For 6 crystals of space group Fmmm, the densities of states near the Fermi level were obtained from optB86b-vdW calculations carried out in VASP 6.6.1, and the results are compiled below. All calculations were carried out on structures previously relaxed with PBEsol. Mean atomic masses were obtained from the formulae rather than from the calculations.

```
crystal    DOS within 0.2 eV of the Fermi level (states/eV per atom)  mean atomic mass (u)
FeNi                                                            0.91                 57.27
Al2Co3Pt3                                                       1.11                102.00
Al2Co3Au3                                                       0.86                102.71
Nb2W                                                            0.89                123.22
TaMo2                                                           0.51                124.28
WMo2                                                            0.58                125.25
```

The upper end of the density of states near the Fermi level range is occupied by Al2Co3Pt3 (1.11 states/eV per atom) and the lower end by TaMo2 (0.51 states/eV per atom). In most cases, the density of states near the Fermi level is lower where the mean atomic mass is higher. This tendency is not followed by Al2Co3Pt3 and FeNi. Although the mean atomic mass of Al2Co3Pt3 is higher (102.00 u against 57.27 u), its density of states near the Fermi level of 1.11 states/eV per atom is higher than the 0.91 states/eV per atom of FeNi.